## Films that contain aluminium: work function and density of states near the Fermi level

For 9 films that contain aluminium, we calculated the work function and density of states near the Fermi level with r2SCAN, using the unnamed plane-wave code, and collect the results here.

| crystal | crystal structure | film | work function (eV) | DOS within 0.2 eV of the Fermi level (states/eV per atom) |
|---|---|---|---|---|
| Y2AlRe2Sb(010) | Amm2 | 8.4 Å | 4.06 | 0.542 |
| NbAl5(10-10) | P6_322 | 4.3 Å | 4.19 | 0.719 |
| Ti2AlGa(110) | Pmmm | 4.6 Å | 4.35 | 1.398 |
| AlAs(001) | rock salt | 5.2 Å | 5.14 | 0.419 |
| V3Al2WC2(11-20) | P3m1 | 7.3 Å | 3.94 | 0.534 |
| Al2Pt(311) | – | 7 Å, Al at the surface | 4.53 | 0.500 |
| Al2InPd6Sb3(100) | – | 8 Å, Al at the surface | 4.65 | 0.383 |
| ZrAl3(100) | I4/mmm | 6.0 Å | 4.37 | 0.602 |
| TiAl3(100) | I4/mmm | 9.7 Å | 4.42 | 0.437 |

In this set, the work function is largest for AlAs(001) (5.14 eV) and smallest for V3Al2WC2(11-20) (3.94 eV). Broadly, a larger work function goes with a lower density of states near the Fermi level in this set. Compare Ti2AlGa(110) and V3Al2WC2(11-20): Ti2AlGa(110) has the larger work function, 4.35 eV against 3.94 eV, yet its density of states near the Fermi level of 1.398 states/eV per atom is higher than the 0.534 states/eV per atom found for V3Al2WC2(11-20). The work function of Ti2AlGa(110) is 4.35 eV and that of ZrAl3(100) is 4.37 eV, nearly equal, but the densities of states near the Fermi level differ clearly, 1.398 states/eV per atom versus 0.602 states/eV per atom.